### Density, maximum zone-centre phonon frequency without LO shift and volume per atom of crystals of space group Pmm2

The density, maximum zone-centre phonon frequency without LO shift and volume per atom of 8 crystals of space group Pmm2 were calculated with rev-vdW-DF2 in CP2K and are gathered in the table that follows.

\begin{tabular}{lrrr}
\hline
crystal & density (g/cm³) & max. phonon at Γ, no LO shift (cm⁻¹) & volume per atom (Å³) \\
\hline
TiNbW2Si4 & 8.526 & 416.7 & 15.1 \\
GaInSbN & 6.077 & 494.0 & 21.9 \\
NbWMo2S8 & 5.462 & 437.6 & 18.4 \\
GaInSbAs & 5.285 & 232.0 & 29.9 \\
GaInSbP & 4.964 & 296.3 & 28.2 \\
SrPbAsI & 4.356 & 174.7 & 47.3 \\
SrPbPI & 4.171 & 267.2 & 45.1 \\
Al3InSbP3 & 3.515 & 415.3 & 24.2 \\
\hline
\end{tabular}

The density ranges from 3.515 g/cm³ for Al3InSbP3 to 8.526 g/cm³ for TiNbW2Si4. As a rule, though with exceptions, a crystal whose volume per atom is larger has a lower density. Among the crystals that break the pattern are GaInSbAs and Al3InSbP3, where a larger volume per atom for GaInSbAs (29.9 Å³ against 24.2 Å³) goes with a higher density (5.285 g/cm³ against 3.515 g/cm³). Each atom of GaInSbAs takes up more room than in Al3InSbP3, yet GaInSbAs is denser. The explanation is the mean atomic mass, which is 95 u for GaInSbAs and only 51 u for Al3InSbP3.